Computed Grüneisen parameter, effective electron mass and linear thermal expansion coefficient at 300 K, crystals that contain iodine

Calculated Grüneisen parameter, effective electron mass and linear thermal expansion coefficient at 300 K for 11 crystals that contain iodine are tabulated here. Method: PBEsol, program: VASP 6.6.1.

```
crystal          Grüneisen parameter at 300 K  electron mass (mₑ)  linear thermal expansion at 300 K (×10⁻⁶/K)
Cu2HgI4 (P-42m)                           0.8               0.217                                         13.8
Mg2PI (R-3m)                              1.8               0.264                                         21.4
Rb4IBr3 (Pm-3m)                           1.7               0.359                                         41.9
Cu4I3Br (P-43m)                           1.3               0.144                                         14.2
Ag2HgI4 (P-42m)                           0.7               0.195                                         17.7
Rb3KI4 (Pm-3m)                            1.6               0.327                                         41.6
CsRb3I4 (Pm-3m)                           1.6               0.331                                         41.0
InI (Cmcm)                                2.1               0.186                                         40.2
Cu4I3Cl (P-43m)                           1.3               0.162                                         14.4
Li2HgI4 (P-42m)                           0.9               0.238                                         28.1
CsI (CsCl type)                           2.2               0.271                                         50.6
```

- In most cases a larger linear thermal expansion coefficient at 300 K comes with a larger Grüneisen parameter.
- The comparison between Rb3KI4 and Mg2PI breaks the pattern. The linear thermal expansion coefficient at 300 K is 41.6 ×10⁻⁶/K for Rb3KI4 and 21.4 ×10⁻⁶/K for Mg2PI, but the Grüneisen parameter of Rb3KI4, 1.6, is smaller than the 1.8 found for Mg2PI.
- A further exception: Rb4IBr3 has the larger linear thermal expansion coefficient at 300 K (41.9 ×10⁻⁶/K against 40.2 ×10⁻⁶/K), yet its Grüneisen parameter is smaller than that of InI (1.7 against 2.1).
- The 3 crystals that contain mercury have a mean Grüneisen parameter of 0.8. The others average 1.7.